Calculated with SevenNet-0 in SevenNet, the mean nearest-neighbour distance and surface energy of 17 films with (110) faces are listed here.

```
crystal	crystal structure	film	mean nearest-neighbour distance (Å)	surface energy (J/m²)
CdAg(110)	CsCl type	7.0 Å	2.937	0.59
TiNbRu2(110)	Heusler	4.4 Å	2.535	1.15
NiPt3S4(110)	Pmmm	14.9 Å	2.254	0.44
MnNiAs(110)	half-Heusler	8.0 Å	2.393	1.15
LiCl(110)	rock salt	3.6 Å	2.313	0.23
Rh(110)	fcc	4.0 Å	2.494	1.98
MgSc(110)	CsCl type	5.0 Å	3.126	0.86
SnO2(110)	I-42d	8.3 Å	1.974	0.19
BN(110)	zinc blende	6.4 Å	1.515	2.54
MnPd(110)	CsCl type	8.7 Å	2.654	1.10
GaP(110)	zinc blende	17.3 Å	2.363	0.69
MnCoNiPd(110)	Pmm2	4.3 Å	2.407	1.18
Zn2CdS3(110)	Cmc2_1	5.8 Å	2.333	0.40
AlSb(110)	zinc blende	6.6 Å	2.665	0.42
BeSiN2(110)	I-42d	7.2 Å	1.700	2.23
FeN(110)	zinc blende	10.3 Å	1.789	1.08
SiO2(110)	C222_1	8.8 Å	1.601	1.46
```

- The surface energy is highest for BN(110) and lowest for SnO2(110).
- No clear link between surface energy and mean nearest-neighbour distance appears here.
- With surface energy 1.10 J/m² for MnPd(110) and 1.08 J/m² for FeN(110), the two are close, yet their mean nearest-neighbour distances differ clearly: 2.654 Å against 1.789 Å.